**Table of lattice parameter a, maximum zone-centre phonon frequency without LO shift and density for crystals with the rock-salt structure that contain nitrogen**

Using SevenNet 0.13.0 with SevenNet-l3i5, lattice parameter a, maximum zone-centre phonon frequency without LO shift and density were calculated for 11 crystals with the rock-salt structure that contain nitrogen. The table gives the results. The mean atomic mass is not a calculated result. It follows directly from the formula.

```
crystal  a (Å)  max. phonon at Γ, no LO shift (cm⁻¹)  density (g/cm³)  mean atomic mass (u)
TaN      4.420                                 384.7             15.0                    97
HfN      4.537                                 438.7             13.7                    96
GdN      4.988                                 203.2              9.2                    86
InN      4.711                                 263.3              8.2                    64
NbN      4.453                                 372.0              8.0                    53
GaN      4.275                                 113.9              7.1                    42
VN       4.125                                 110.9              6.1                    32
YN       4.921                                 228.7              5.7                    51
TiN      4.251                                 485.6              5.4                    31
ScN      4.511                                 302.7              4.3                    29
AlN      4.064                                 383.5              4.1                    20
```

Broadly, where the density is higher, the mean atomic mass is higher too. GaN and YN go against this: GaN has the higher density (7.1 g/cm³ against 5.7 g/cm³), yet its mean atomic mass is lower, 42 u against 51 u. Why YN is less dense than GaN despite heavier atoms: more room per atom. Each atom takes 14.90 Å³ in YN and 9.76 Å³ in GaN. With density equal to mean atomic mass over volume per atom, this is the reason. Down one group of the periodic table the density goes up step by step: VN 6.1 g/cm³, NbN 8.0 g/cm³, TaN 15.0 g/cm³.